### Crystals of space group R3m and their computed shear modulus, Debye temperature and elastic constant C33

The table below lists shear modulus, Debye temperature and elastic constant C33 for 9 crystals of space group R3m, all calculated with PET-MAD-S 1.6 in UPET 0.3.1.

```
crystal	shear modulus (GPa)	elastic Debye temperature (K)	C33 (GPa)
GaInSe2	15.9	189.6	36.51
Cd5TeS4	15.3	195.3	84.46
BaHfNCl	43.3	289.8	114.40
InBSb2	28.3	244.8	136.47
Al4SbAsP2	38.1	395.4	142.39
CdSnN2	41.2	327.8	209.67
ZnGeN2	88.2	564.6	326.26
TiWBC	161.0	604.1	393.24
WSiC2	112.6	534.5	496.69
```

At one end of the Debye temperature range we find TiWBC with 604.1 K, and at the other end GaInSe2 with 189.6 K. The Debye temperature and the elastic constant C33 move in the same direction for most of these crystals, with a higher Debye temperature generally meaning a higher elastic constant C33. The tendency does not hold for BaHfNCl compared with InBSb2. Although the Debye temperature of BaHfNCl is higher, at 289.8 K against 244.8 K, its elastic constant C33 of 114.40 GPa is lower than the 136.47 GPa of InBSb2.